For 7 crystals of space group P6_3/mmc, I ran PW91 calculations in Quantum ESPRESSO and collected the density and volume per atom in the table below. The mean atomic mass follows from the formula alone and was not computed.

```
crystal  mean atomic mass (u)  density (g/cm³)  volume per atom (Å³)
Ti2GaC                   44.4              5.3                 13.77
Ti2AlC                   33.7              4.0                 13.98
Ti2InC                   55.6              6.1                 15.18
Ag                      107.9             10.1                 17.74
Si                       28.1              2.3                 20.44
LiMg2                    18.5              1.4                 21.79
CsLuS2                   93.0              5.6                 27.82
```

The extremes of the volume per atom are CsLuS2 at 27.82 Å³ and Ti2GaC at 13.77 Å³. Sorting by density does not put the volume per atom in any recognizable order. Density is the mean atomic mass divided by the volume per atom. With mass in u and volume in Å³, multiplying by 1.6605 gives g/cm³. For Ti2AlC 13.98 Å³, Ti2GaC 13.77 Å³, Ti2InC 15.18 Å³, where only one element moves down the group, the volume per atom goes up at some steps and down at others.